Computed minimum direct gap and effective hole mass for a set of crystals that contain molybdenum

What follows is a table of minimum direct gap and effective hole mass for 6 crystals that contain molybdenum, computed with Quantum ESPRESSO 7.5 at the r2SCAN level. The crystal structures used here had already been relaxed with PBE+D3(BJ) before these calculations were run. Unlike the other columns, the mean atomic mass is not calculated in these runs. It is derived from the formula alone.

| crystal | structure | minimum direct gap (eV) | mean atomic mass (u) | hole mass (mₑ) |
|---|---|---|---|---|
| MoS2 | P6_3/mmc | 1.83 | 53 | 0.672 |
| WMo3S8 | Imm2 | 1.67 | 61 | 0.663 |
| WMoS4 | P-6m2 | 1.71 | 68 | 0.649 |
| MoS2 | R3m | 1.91 | 53 | 0.648 |
| W3MoS8 | P-6m2 | 1.67 | 75 | 0.645 |
| WMoS4 | Pm | 1.76 | 68 | 0.639 |

A higher mean atomic mass mostly goes together with a smaller minimum direct gap in this set, with some exceptions. An example that runs the other way is WMoS4 (P-6m2), whose mean atomic mass of 68 u is higher than the 61 u of WMo3S8, while its minimum direct gap, 1.71 eV, is larger than the 1.67 eV found for WMo3S8.